Here are the calculated maximum atomic spin moment and density of states near the Fermi level of 7 films with (010) faces. Method: LDA, run in GPAW 26.7.0. Before the calculations, the structures were relaxed with PBE.

| crystal | crystal structure | film | max. spin moment of an atom (μB) | DOS within 0.2 eV of the Fermi level (states/eV per atom) |
|---|---|---|---|---|
| CoNi2Ge3(010) | – | 10 Å, Co at the surface | 0.16 | 0.585 |
| ScMnAu4(010) | C2/m | 7.2 Å | 3.95 | 0.595 |
| HfTi2TaSi4(010) | – | 10 Å, Ta at the surface | 0.00 | 0.723 |
| Cr2SbAs(010) | – | 7 Å, Sb at the surface | 2.71 | 0.798 |
| Cr2AsP(010) | – | 7 Å, P at the surface | 2.50 | 0.817 |
| CrAs(010) | – | 7 Å, As at the surface | 2.58 | 0.820 |
| Co9Cu(010) | Amm2 | 18.8 Å | 1.84 | 0.930 |

There is no clear trend between maximum atomic spin moment and density of states near the Fermi level among these crystals. In maximum atomic spin moment, HfTi2TaSi4(010) sits at the bottom with 0.00 μB. ScMnAu4(010) sits at the top with 3.95 μB.